For 12 crystals that contain sulfur, the table gives the formation energy, density and volume per atom obtained from MACE-MPA-0+D3(BJ) calculations in MACE. From the formula alone follows the mean atomic mass, which is therefore not a calculated quantity.

```
crystal             mean atomic mass (u)  formation energy (eV/atom)  density (g/cm³)  volume per atom (Å³)
WSeS (C2/m)                        98.29                       −0.76            8.457                  19.3
ZnPb2Te2S (P3m1)                  127.84                       −0.25            6.232                  34.1
Y4Cu4Se3SO4 (I4mm)                 58.92                       −2.07            6.204                  15.8
Sb4Te2SeS3 (Pm)                    91.74                       −0.25            5.472                  27.8
LaSO (Cmce)                        62.32                       −2.89            5.420                  19.1
Ga4TeSeS2 (P3m1)                   68.70                       −0.56            4.784                  23.8
GaIn3S4 (P3m1)                     67.80                       −0.63            4.356                  25.8
GaInS2 (C2/m)                      62.17                       −0.65            4.170                  24.8
VCu3S4 (P-43m)                     46.23                       −0.60            4.072                  18.8
Mg2ZnS3 (P-3m1)                    35.03                       −1.27            3.506                  16.6
ZnCS3 (R-3c)                       34.71                       −0.10            3.413                  16.9
Mg3Se2S (P3m1)                     43.82                       −1.32            2.920                  24.9
```

In general, a larger volume per atom goes with a higher mean atomic mass in this table. An exception is Mg3Se2S against LaSO: Mg3Se2S has the larger volume per atom of the two (24.9 Å³ against 19.1 Å³), yet its mean atomic mass of 43.82 u is lower than that of LaSO (62.32 u). The largest volume per atom in the table belongs to ZnPb2Te2S (34.1 Å³), the smallest to Y4Cu4Se3SO4 (15.8 Å³). Of the entries, 3 contain tellurium, and their mean volume per atom is 28.6 Å³, compared with 20.2 Å³ for the remaining crystals.